# A look at the density and mean nearest-neighbour distance of crystals that contain boron

I ran revPBE calculations in Quantum ESPRESSO 7.5 for 13 crystals that contain boron, and the table collects the resulting density and mean nearest-neighbour distance. The mean atomic mass in the table follows from the formula alone, not from any calculation.

```json
[
  {"crystal": "Sc6SiSnB (P-6)", "density (g/cm³)": 3.8, "mean nearest-neighbour distance (Å)": 2.717, "mean atomic mass (u)": 47.5},
  {"crystal": "HfB (rock salt)", "density (g/cm³)": 11.0, "mean nearest-neighbour distance (Å)": 2.430, "mean atomic mass (u)": 94.7},
  {"crystal": "Cr6SiSnB (P-6)", "density (g/cm³)": 6.9, "mean nearest-neighbour distance (Å)": 2.311, "mean atomic mass (u)": 52.2},
  {"crystal": "BAs (zinc blende)", "density (g/cm³)": 5.0, "mean nearest-neighbour distance (Å)": 2.094, "mean atomic mass (u)": 42.9},
  {"crystal": "B3SbAsP (P3m1)", "density (g/cm³)": 4.9, "mean nearest-neighbour distance (Å)": 2.056, "mean atomic mass (u)": 43.3},
  {"crystal": "NbB2 (P6/mmm)", "density (g/cm³)": 6.8, "mean nearest-neighbour distance (Å)": 2.015, "mean atomic mass (u)": 38.2},
  {"crystal": "NbAlB4 (Pmmm)", "density (g/cm³)": 5.1, "mean nearest-neighbour distance (Å)": 1.963, "mean atomic mass (u)": 27.2},
  {"crystal": "TaAlB4 (Pmmm)", "density (g/cm³)": 7.8, "mean nearest-neighbour distance (Å)": 1.962, "mean atomic mass (u)": 41.9},
  {"crystal": "VAlB4 (Pmmm)", "density (g/cm³)": 4.1, "mean nearest-neighbour distance (Å)": 1.928, "mean atomic mass (u)": 20.2},
  {"crystal": "B2AsN (P-4m2)", "density (g/cm³)": 4.7, "mean nearest-neighbour distance (Å)": 1.792, "mean atomic mass (u)": 27.6},
  {"crystal": "B4AsN3 (P-43m)", "density (g/cm³)": 4.2, "mean nearest-neighbour distance (Å)": 1.703, "mean atomic mass (u)": 20.0},
  {"crystal": "BN (zinc blende)", "density (g/cm³)": 3.4, "mean nearest-neighbour distance (Å)": 1.572, "mean atomic mass (u)": 12.4},
  {"crystal": "BN (wurtzite)", "density (g/cm³)": 3.4, "mean nearest-neighbour distance (Å)": 1.570, "mean atomic mass (u)": 12.4}
]
```

In the series VAlB4 4.1 g/cm³, NbAlB4 5.1 g/cm³, TaAlB4 7.8 g/cm³, one element is replaced by its heavier neighbour in the same group each time, and the density goes up each time. I see a general tendency for the density to be higher when the mean atomic mass is higher. It is a tendency, not a law. Sc6SiSnB and NbAlB4 break the pattern. With 47.5 u, Sc6SiSnB has the higher mean atomic mass (against 27.2 u for NbAlB4), while its density of 3.8 g/cm³ is lower than the 5.1 g/cm³ of NbAlB4. It may seem surprising that Sc6SiSnB, with its heavier atoms, is the less dense of the two. The explanation is the space each atom occupies, 20.6 Å³ for Sc6SiSnB against 8.9 Å³ for NbAlB4. Because density is mean atomic mass over volume per atom, the larger volume outweighs the heavier mass. I found another exception in B3SbAsP and NbB2. Although B3SbAsP has the higher mean atomic mass of the two, 43.3 u versus 38.2 u, its density is lower: 4.9 g/cm³ against 6.8 g/cm³ for NbB2. The atoms of B3SbAsP are heavier on average, yet it is less dense than NbB2. The reason is that they take up more room: 14.8 Å³ per atom against 9.3 Å³. Density is the mean atomic mass divided by the volume per atom, so the extra volume more than cancels the extra mass. If I separate the 4 crystals that contain nitrogen from the others, their mean density comes to 3.9 g/cm³, compared with 6.2 g/cm³. With revPBE, volumes usually come out slightly larger than measured ones, which makes the densities slightly too low.